## Table of volume per atom and formation energy for crystals of space group R3m

The data cover 10 crystals of space group R3m. Their volume per atom and formation energy were computed in SIESTA at the PBE level.

| crystal | volume per atom (Å³) | formation energy (eV/atom) |
|---|---|---|
| Mg3ScGaO6 | 12.003 | -2.6986 |
| MgGeN2 | 12.556 | -0.4992 |
| K4ZnSbAs | 40.567 | -0.4741 |
| Hg5TeSeS3 | 29.655 | -0.2935 |
| MgSnAs2 | 29.257 | -0.2655 |
| Al2Cd4AuIr | 20.356 | -0.0475 |
| ZnSnN2 | 14.285 | 0.0290 |
| Ni2Cu3AgSn2 | 14.936 | 0.0519 |
| SiGeSn2 | 29.407 | 0.0724 |
| GeSn2C | 23.494 | 0.6729 |

The largest value of the formation energy is 0.6729 eV/atom, for GeSn2C. The smallest is -2.6986 eV/atom, for Mg3ScGaO6. The formation energy and the volume per atom show no clear relation in this table.